Computed longitudinal speed of sound and Debye temperature of crystals of two elements

Here you will find calculated values of the longitudinal speed of sound and Debye temperature for 11 crystals of two elements. The calculations were done with PET-OMat-S in UPET.

| crystal | structure | longitudinal speed of sound (km/s) | elastic Debye temperature (K) |
|---|---|---|---|
| InPb | R-3m | 2.260 | 93.2 |
| InTe | rock salt | 3.349 | 180.5 |
| SrTe | rock salt | 3.588 | 203.6 |
| HfAs | rock salt | 4.262 | 267.8 |
| AlSb | wurtzite | 4.549 | 278.5 |
| In2O3 | Fdd2 | 5.170 | 387.3 |
| LiMg7 | P-6m2 | 5.857 | 401.1 |
| Fe7Ni | Cmmm | 5.219 | 409.1 |
| RuSe2 | Pa-3 | 5.658 | 415.7 |
| Co9Ag | Amm2 | 5.349 | 422.8 |
| FeNi | P4/mmm | 5.793 | 469.8 |

LiMg7 has the highest longitudinal speed of sound in this set, 5.857 km/s, while InPb has the lowest, 2.260 km/s. Crystals with a higher longitudinal speed of sound mostly have a higher Debye temperature as well, though not in every case. Not every pair follows the trend. LiMg7, whose longitudinal speed of sound is higher than that of Co9Ag (5.857 km/s versus 5.349 km/s), has a Debye temperature of 401.1 K, which is lower than the 422.8 K found for Co9Ag. If the table is split into the 3 crystals that contain indium and the rest, the mean longitudinal speed of sound is 3.593 km/s for the first group and 5.034 km/s for the second.